### Calculated maximum shift of a host atom and gap between filled and empty levels of point defects in crystals that contain aluminium

For 14 point defects in crystals that contain aluminium, the maximum shift of a host atom and gap between filled and empty levels were calculated with r2SCAN+D4 using the unnamed plane-wave code. The results are given in the table.

| crystal | crystal structure | defect | max. shift of a host atom (Å) | gap between filled and empty levels (eV) |
|---|---|---|---|---|
| AlGaO3 | R3c | Al-on-Ga antisite, cell of 40 atoms | 0.066 | 5.017 |
| AlGa3O6 | R3 | O vacancy (site 1 of 2), cell of 39 atoms | 0.333 | 3.445 |
| AlGa3In2N6 | P3m1 | Al-on-In antisite (site 2 of 2), cell of 36 atoms | 0.241 | 1.094 |
| Al2Se5 | C2/m | Se interstitial, cell of 36 atoms | 0.617 | 0.963 |
| Cs3AlF6 | Fm-3m | Al vacancy, cell of 39 atoms | 0.391 | 0.625 |
| AlN | zinc blende | Al vacancy, cell of 53 atoms | 0.198 | 0.318 |
| AlGa2InBiSbAs2 | Pm | Li interstitial, cell of 33 atoms | 0.193 | 0.000 |
| Al2SbP | R3m | F interstitial, cell of 29 atoms | 0.354 | 0.000 |
| AlGaIn2O6 | P-6m2 | Li interstitial, cell of 31 atoms | 0.147 | 0.000 |
| Al2S3 | R-3c | H interstitial, cell of 41 atoms | 0.173 | 0.000 |
| Al4PN3 | P-43m | H interstitial, cell of 65 atoms | 0.850 | 0.000 |
| Al3GaP4 | P-43m | P vacancy, cell of 31 atoms | 0.213 | 0.000 |
| AlGa6P4N3 | R3m | N-on-P antisite (site 2 of 4), cell of 56 atoms | 0.359 | 0.000 |
| Al2GaAs2P | P3m1 | P-on-Ga antisite, cell of 24 atoms | 0.070 | 0.000 |

The largest maximum shift of a host atom in the table is found for the H interstitial in Al4PN3, with 0.850 Å. The smallest maximum shift of a host atom is that of the Al-on-Ga antisite in AlGaO3, with 0.066 Å. The data give no indication of a systematic dependence of the gap between filled and empty levels on the maximum shift of a host atom. The 8 crystals that contain gallium have a mean maximum shift of a host atom of 0.203 Å, compared with 0.430 Å for the others.